Computed volume per atom and density of elemental crystals

The following table summarizes calculated volume per atom and density for 14 elemental crystals. The calculations employed vdW-DF-cx as implemented in SIESTA.

```
crystal,structure,volume per atom (Å³),density (g/cm³)
Cu,P6_3/mmc,11.413,9.2
Cu,R-3m,11.421,9.2
Ru,hcp,13.469,12.5
Pd,fcc,14.604,12.1
Ag,fcc,16.930,10.6
Ag,bcc,17.146,10.4
Nb,bcc,17.663,8.7
Si,diamond,20.620,2.3
Li,R-3m,20.875,0.6
N,Pa-3,20.925,1.1
Cd,hcp,20.992,8.9
Sn,I4_1/amd,27.946,7.1
Te,P3_121,33.120,6.4
Ca,fcc,39.874,1.7
```

The data indicate an inverse tendency: where the density is higher, the volume per atom is mostly smaller. This tendency is not without exceptions. Although Te has the higher density (6.4 g/cm³ against 0.6 g/cm³ for Li), its volume per atom of 33.120 Å³ is larger than that of Li, 20.875 Å³.

That Te is denser than Li while having the larger volume per atom is explained entirely by its heavier atoms. The mean atomic mass is 127.60 u for Te and 6.94 u for Li. Another deviation is found for Pd relative to Cu (P6_3/mmc). Despite a higher density (12.1 g/cm³ versus 9.2 g/cm³), Pd has a volume per atom of 14.604 Å³, which is larger than the 11.413 Å³ obtained for Cu (P6_3/mmc). The atoms of Pd occupy more space than those of Cu (P6_3/mmc), yet Pd is denser. The explanation lies in the heavier atoms of Pd, whose mean atomic mass of 106.42 u exceeds the 63.55 u of Cu (P6_3/mmc). The largest volume per atom in the table, 39.874 Å³, belongs to Ca, and the smallest, 11.413 Å³, to Cu (P6_3/mmc).